**Crystals of space group P-4m2: Poisson's ratio, volume per atom and shear modulus**

The Poisson's ratio, volume per atom and shear modulus in the following table were computed in UPET with PET-OMAD-S, for 13 crystals of space group P-4m2.

| crystal | Poisson's ratio | volume per atom (Å³) | shear modulus (GPa) |
|---|---|---|---|
| CuAgI2 | 0.392 | 29.86 | 9.19 |
| Mg2Ag2BiSb | 0.385 | 23.44 | 14.62 |
| Mg2SeS | 0.371 | 24.29 | 14.06 |
| GaIn3As2N2 | 0.344 | 19.96 | 29.68 |
| Zn2TeSe | 0.300 | 25.13 | 25.42 |
| Nb2Fe2SbAs | 0.299 | 16.06 | 79.34 |
| AlIn5P6 | 0.293 | 24.49 | 32.23 |
| Al2AsP | 0.283 | 21.62 | 38.52 |
| GaInAsP | 0.282 | 23.99 | 32.63 |
| Ga4AsP3 | 0.256 | 20.72 | 43.30 |
| ZnBeTe2 | 0.255 | 24.96 | 31.27 |
| Be2TeSe | 0.238 | 19.44 | 42.48 |
| Li2ZnCdAs2 | 0.232 | 18.52 | 34.98 |

CuAgI2 has the largest volume per atom in the table, 29.86 Å³, and Nb2Fe2SbAs the smallest, 16.06 Å³. As a rule, a larger volume per atom goes with a lower shear modulus in this table, with some exceptions. This does not hold for AlIn5P6 and Mg2Ag2BiSb. Although AlIn5P6 has a larger volume per atom, 24.49 Å³ against 23.44 Å³, its shear modulus of 32.23 GPa is higher than the 14.62 GPa of Mg2Ag2BiSb. If you separate the 6 crystals that contain arsenic from the others, the mean volume per atom comes to 20.14 Å³ for them and 24.52 Å³ for the rest.